Each row gives the formation energy, density and mean nearest-neighbour distance of one of 12 crystals that contain sulfur, as calculated with PBE+D3(BJ) in VASP.

| crystal | formation energy (eV/atom) | density (g/cm³) | mean nearest-neighbour distance (Å) |
|---|---|---|---|
| Ga4Tl4Se7S (P3m1) | -0.3181 | 6.43 | 2.59 |
| Hf3Se2S4 (Cm) | -1.5753 | 6.75 | 2.56 |
| Al4In4Te2Se3S3 (P3m1) | -0.5047 | 4.47 | 2.56 |
| Re2Mo2Se7S (P3m1) | -0.4207 | 8.36 | 2.51 |
| Ta2W2Se5S3 (P3m1) | -0.8062 | 8.59 | 2.50 |
| ReTeS (P6_3mc) | -0.0966 | 9.65 | 2.50 |
| Ta3MoSe3S5 (Cm) | -0.9742 | 7.38 | 2.48 |
| Pt4Se5S3 (P3m1) | -0.4006 | 9.40 | 2.47 |
| TiSnS4 (Cm) | -0.8848 | 3.95 | 2.46 |
| TaWS4 (R3m) | -1.0457 | 7.62 | 2.44 |
| TaW3SeS7 (P3m1) | -0.9316 | 7.95 | 2.43 |
| Na4Au2CS (Amm2) | -0.1679 | 5.82 | 2.42 |

Here mean nearest-neighbour distance and formation energy vary without a clear connection. The largest mean nearest-neighbour distance in the table belongs to Ga4Tl4Se7S (2.59 Å), the smallest to Na4Au2CS (2.42 Å).